All density of states near the Fermi level, degree of spin polarisation near the Fermi level and net spin moment per atom values for the 12 crystals that contain iron below were calculated in SIESTA at the WC level. The geometries were taken from an earlier relaxation with PBEsol.

```
crystal	DOS within 0.2 eV of the Fermi level (states/eV per atom)	degree of spin polarisation (%)	net moment per atom (μB)
MnFeB8 (P2/m)	0.20	8.60	0.046
RbZrFeAs2 (I-4m2)	0.49	99.09	0.600
Fe2RuBiO6 (R3)	0.52	87.34	0.100
YInFe2O6 (R32)	0.52	69.33	0.595
Fe3Si (Fm-3m)	0.72	11.97	1.247
MnFe3Co2 (P4/mmm)	0.84	12.43	2.009
Fe3Pt2Re3 (Amm2)	0.85	32.30	0.468
FeCoPt2 (I-4m2)	0.87	53.69	1.351
Fe3Cu (Cmmm)	0.91	24.69	1.797
MnFe7 (Cmmm)	0.96	46.56	1.981
Fe3Co2Ni (P4/mmm)	1.00	71.59	2.072
MnFeCo4Ni2 (P3m1)	1.12	30.01	1.075
```

In general, a higher density of states near the Fermi level goes along with a larger net spin moment per atom in this set. This is not without exceptions. MnFeCo4Ni2, whose density of states near the Fermi level of 1.12 states/eV per atom is higher than that of MnFe3Co2 (0.84 states/eV per atom), has a net spin moment per atom of 1.075 μB, which is smaller than the 2.009 μB of MnFe3Co2.